We calculated the substitution energy and change in volume per atom for 9 point defects in crystals that contain selenium and collected the results in the table below. The method was PBE+D3(BJ), and the program was VASP 6.6.1.

```
crystal   crystal structure                                                              defect  substitution energy (eV)  change in volume (%)
ZrSnSe4               P-3m1                                          Ga-doped, cell of 24 atoms                       0.5                −2.878
VMoSe2S2               P3m1                                          As-doped, cell of 24 atoms                       1.4                −1.003
Sb4SeS5                  Cm                                          Sn-doped, cell of 30 atoms                      −0.2                −0.492
W2TeSe3               P-3m1                                          Cl-doped, cell of 36 atoms                       1.1                −0.454
VSe2              CdI2 type                                          Cl-doped, cell of 27 atoms                      −1.0                −0.401
NbWSe4                P-3m1                                           V-doped, cell of 36 atoms                      −0.3                −0.317
Al2SeS                  R3m                                          Cl-doped, cell of 32 atoms                       1.0                 0.275
HfSe2             CdI2 type  Br-doped, −3% biaxial strain in the (0001) plane, cell of 27 atoms                      −0.4                 0.528
MoSeS                 P-6m2                                          Sb-doped, cell of 36 atoms                       1.9                 0.616
```

We looked for a trend between the change in volume per atom and the substitution energy and did not find one in this table. The change in volume per atom was largest for Sb-doped MoSeS at 0.616 % and smallest for Ga-doped ZrSnSe4 at −2.878 %.

Each defect was neutral, and each defect energy was taken relative to the pure elements with which atoms were exchanged.